# Shear modulus and elastic constant C13 of crystals that contain scandium

For each of 15 crystals that contain scandium, the table gives the shear modulus and elastic constant C13 as calculated with MACE-MPA-0 in MACE 0.3.16.

| crystal | structure | shear modulus (GPa) | C13 (GPa) |
|---|---|---|---|
| ScGaN2 | P4/mmm | 111.07 | 131.08 |
| ScCo5 | P6/mmm | 67.51 | 116.64 |
| YScIn2O6 | P-3m1 | 54.92 | 106.69 |
| ScAlO3 | P3m1 | 51.72 | 20.15 |
| ScAl2BiO6 | P4/mmm | 104.21 | 129.86 |
| ScAgSi | P-62m | 62.36 | 70.90 |
| ScAlGaInS6 | R3 | 27.86 | 54.11 |
| HoScSb2 | R-3m | 39.30 | 44.97 |
| Sc2AlGa3P5N | P31m | 14.72 | 60.95 |
| ScAgS2 | I-42d | 7.70 | 47.42 |
| YScN2 | P4/mmm | 142.56 | 94.10 |
| ScAlN2 | P3m1 | 57.90 | 123.61 |
| ScBS3 | R-3c | 30.69 | 50.23 |
| CuScO2 | R-3m | 42.53 | 96.25 |
| Sc2AlGaN4 | P3m1 | 58.18 | 115.29 |

The elastic constant C13 and the shear modulus broadly move together: crystals with a higher elastic constant C13 generally have a higher shear modulus. Sc2AlGa3P5N and ScAlO3 run against this: Sc2AlGa3P5N has the higher elastic constant C13 (60.95 GPa against 20.15 GPa), yet its shear modulus is lower, 14.72 GPa against 51.72 GPa. Another exception is ScAlN2. Although it has a higher elastic constant C13 than YScN2 (123.61 GPa compared with 94.10 GPa), its shear modulus of 57.90 GPa is lower than the 142.56 GPa found for YScN2. Of the entries, 3 contain sulfur. Their mean shear modulus is 22.08 GPa, compared with 67.25 GPa for the others. The shear modulus of YScN2 is the highest in the table, at 142.56 GPa, and that of ScAgS2 the lowest, at 7.70 GPa.